This table covers 12 films that contain magnesium. The electron affinity and minimum direct gap shown for each were calculated with PBEsol, with Quantum ESPRESSO as the code. Before these calculations, all structures were relaxed with PBE.

```
crystal          crystal structure    film  electron affinity (eV)  minimum direct gap (eV)
MgGeO3(100)                   C2/m  11.6 Å                     5.2                    1.727
MgHgTeSe(11-20)                R3m  13.5 Å                     4.4                    0.945
MgSiAs2(010)                Pna2_1  12.6 Å                     4.0                    1.477
Mg2ZnCdO4(110)                P4mm  11.1 Å                     3.9                    1.603
MgHf2O5(010)                  Cmcm  10.4 Å                     3.6                    3.514
Mg2PCl(11-20)                 P3m1   7.9 Å                     3.6                    1.472
MgZnO2(110)                 P4/mmm  10.7 Å                     3.5                    2.457
Mg5Se2S3(11-20)                R3m   8.2 Å                     3.4                    2.945
MgF2(100)                   rutile  11.7 Å                     3.2                    6.446
MgSiN2(110)                  I-42d   9.8 Å                     2.8                    2.748
MgSiO3(10-11)                  R-3   7.9 Å                     2.4                    3.168
MgO(10-10)                P6_3/mmc  18.3 Å                     2.2                    3.050
```

Looking at the minimum direct gap, MgF2(100) comes out on top with 6.446 eV, and MgHgTeSe(11-20) comes last with 0.945 eV. As a rule of thumb for this table, the larger the electron affinity, the smaller the minimum direct gap, although the trend is not strict. For MgHf2O5(010) against MgSiN2(110) it works the other way: the larger electron affinity belongs to MgHf2O5(010) (3.6 eV against 2.8 eV), but the minimum direct gap of MgHf2O5(010) is larger (3.514 eV against 2.748 eV).